# A table of ionisation energy, electron affinity, band gap and surface energy for films that contain sulfur

Each row is one of 13 films that contain sulfur, and the columns give its ionisation energy, electron affinity, band gap and surface energy as calculated with PBEsol using the unnamed code.

| crystal | crystal structure | film | ionisation energy (eV) | electron affinity (eV) | band gap (eV) | surface energy (J/m²) |
|---|---|---|---|---|---|---|
| Pb5Te2Se2S(010) | R3m | 4.4 Å | 4.79 | 3.40 | 1.39 | 0.3 |
| Zn4TeSe2S(100) | I-42m | 8.5 Å | 4.66 | 4.16 | 0.51 | 0.9 |
| Cd3SeS2(100) | Imm2 | 4.2 Å | 5.88 | 3.86 | 2.02 | 0.3 |
| InCdSbS(11-20) | R3m | 4.4 Å | 5.33 | 3.44 | 1.89 | 0.3 |
| MgHgS2(010) | Cm | 4.1 Å | 6.13 | 3.96 | 2.18 | 0.4 |
| InTlS2(100) | I4/mcm | 11.6 Å | 5.77 | 4.82 | 0.95 | 0.2 |
| ZnCd2Hg2S5(010) | Cm | 6.1 Å | 5.75 | 4.33 | 1.42 | 0.4 |
| RuS2(001) | Pa-3 | 8.4 Å | 5.04 | 4.24 | 0.80 | 1.4 |
| SiS2(110) | I-42d | 11.7 Å | 6.73 | 4.34 | 2.39 | 0.7 |
| Mg2CdSeS2(100) | Cmc2_1 | 12.3 Å | 6.22 | 3.70 | 2.52 | 0.6 |
| VTl2CS(11-20) | P-6m2 | 3.5 Å | 3.60 | 3.27 | 0.33 | 0.7 |
| AlCu2BS4(100) | I-4 | 7.6 Å | 5.61 | 4.62 | 0.99 | 1.2 |
| ZnHgS2(10-10) | P6_3mc | 10.2 Å | 5.49 | 4.76 | 0.73 | 0.3 |

In most cases a crystal with a higher ionisation energy than another also has a larger band gap. One pair that goes against it is InTlS2(100) (ionisation energy 5.77 eV, band gap 0.95 eV) and InCdSbS(11-20) (ionisation energy 5.33 eV, band gap 1.89 eV). InTlS2(100) has the higher ionisation energy, yet its band gap is smaller.